### Minimum direct gap and electron affinity for a set of films with (110) faces

The table below lists the minimum direct gap and electron affinity of 12 films with (110) faces, as calculated with PBE in the unnamed plane-wave code.

| crystal | crystal structure | film | minimum direct gap (eV) | electron affinity (eV) |
|---|---|---|---|---|
| RbKCl2(110) | P4/mmm | 16.4 Å | 4.76 | 1.30 |
| Cs5I2Cl3(110) | – | 14 Å, I at the surface | 3.21 | 1.84 |
| SiC(110) | zinc blende | 7.7 Å, H-capped | 2.19 | 3.04 |
| AlN(110) | zinc blende | 4.6 Å | 2.12 | 3.56 |
| HfO2(110) | P4_2/mnm | 13.8 Å | 3.85 | 3.61 |
| In2SbP(110) | – | 8 Å, Sb at the surface | 0.64 | 3.63 |
| Ge(110) | diamond | 10.2 Å, H-capped | 0.87 | 3.79 |
| MgSe(110) | rock salt | 7.8 Å | 1.32 | 3.82 |
| CdTe(110) | zinc blende | 14.0 Å | 1.16 | 4.13 |
| In2AsP(110) | I-42d | 17.2 Å | 0.58 | 4.41 |
| InAs(110) | zinc blende | 15.3 Å | 0.39 | 4.44 |
| SnS2(110) | I-42d | 13.0 Å | 1.46 | 5.12 |

The minimum direct gap is largest for RbKCl2(110), which reaches 4.76 eV, and smallest for InAs(110), which has 0.39 eV. On the whole, crystals with a larger minimum direct gap have a smaller electron affinity. One exception is SnS2(110). Its minimum direct gap of 1.46 eV exceeds the 0.64 eV of In2SbP(110), while its electron affinity, at 5.12 eV, is larger than that of In2SbP(110), at 3.63 eV. For the 3 crystals that contain indium, the mean minimum direct gap amounts to 0.54 eV, compared with 2.33 eV for the remainder of the table.